Crystals of space group I-4 compared by band gap, mean nearest-neighbour distance and minimum optical phonon frequency

Using PBE in VASP 6.6.1, we computed the band gap, mean nearest-neighbour distance and minimum optical phonon frequency of 12 crystals of space group I-4. The table summarizes what came out.

| crystal | band gap (eV) | mean nearest-neighbour distance (Å) | min. optical phonon at Γ (cm⁻¹) |
|---|---|---|---|
| SiCO4 | 6.9 | 1.436 | 220.49 |
| BPO4 | 7.3 | 1.485 | 217.25 |
| SnSiO4 | 3.2 | 1.694 | 116.47 |
| BeCdSi2P4 | 1.4 | 2.275 | 103.10 |
| ZrSi5N8 | 3.3 | 1.768 | 75.99 |
| ZnIn2Se4 | 1.0 | 2.543 | 64.87 |
| MgZnCd2S4 | 1.8 | 2.430 | 64.64 |
| ScAsO4 | 4.5 | 1.751 | 64.33 |
| Li2CdSiSe4 | 2.3 | 2.422 | 56.73 |
| Al2CdTe4 | 1.6 | 2.690 | 50.92 |
| ZnCdSn2Sb4 | 0.0 | 2.755 | 38.16 |
| BaSrHfSnO6 | 3.8 | 2.214 | −43.67 |

Sorting by minimum optical phonon frequency and by mean nearest-neighbour distance gives broadly opposite orders, since crystals with a higher minimum optical phonon frequency tend to have a smaller mean nearest-neighbour distance. ZnIn2Se4 and BaSrHfSnO6 go against this tendency. The minimum optical phonon frequency of ZnIn2Se4 (64.87 cm⁻¹) is higher than that of BaSrHfSnO6 (−43.67 cm⁻¹), yet its mean nearest-neighbour distance (2.543 Å) is larger than the mean nearest-neighbour distance of BaSrHfSnO6 (2.214 Å). With almost equal minimum optical phonon frequency, 64.64 cm⁻¹ for MgZnCd2S4 and 64.33 cm⁻¹ for ScAsO4, the two crystals still differ clearly in mean nearest-neighbour distance, at 2.430 Å and 1.751 Å. Of the crystals listed, SiCO4 has the highest minimum optical phonon frequency (220.49 cm⁻¹) and BaSrHfSnO6 has the lowest minimum optical phonon frequency (−43.67 cm⁻¹). A reminder for anyone new to these tables: phonon frequencies printed as negative numbers are imaginary frequencies. Their presence tells us that the structure is not stable in this form.